For 10 crystals of four elements, I ran optB88-vdW calculations in VASP 6.6.1 and collected the formation energy and effective electron mass in the table below.

```
crystal               formation energy (eV/atom)  electron mass (mₑ)
ScZnAsSe (R3m)                            -0.810               0.180
NaLiNb2O6 (R3)                            -2.725               1.579
KLiNb2O6 (R3)                             -2.710               1.408
LuTa2InO8 (P2)                            -3.090               1.914
CaPbB4C4 (I422)                           -0.084               0.304
AlAgSeS (I2_12_12_1)                      -0.793               0.174
MgSiAsP (I2_12_12_1)                      -0.409               0.347
NaGa2AgTe4 (I-4)                          -0.394               0.091
Al2CuAgTe4 (I-42m)                        -0.348               0.085
YScAlN3 (P3m1)                            -1.732               0.300
```

The effective electron mass and the formation energy tend to move in opposite directions in this table. An exception to this is CaPbB4C4 compared with AlAgSeS. Its effective electron mass is larger (0.304 mₑ against 0.174 mₑ), and still its formation energy (-0.084 eV/atom) is higher than that of AlAgSeS (-0.793 eV/atom). Compare CaPbB4C4 and YScAlN3: almost equal in effective electron mass (0.304 mₑ vs. 0.300 mₑ), yet the formation energy differs clearly (-0.084 eV/atom vs. -1.732 eV/atom). LuTa2InO8 has the largest effective electron mass in the table at 1.914 mₑ, and Al2CuAgTe4 the smallest effective electron mass at 0.085 mₑ.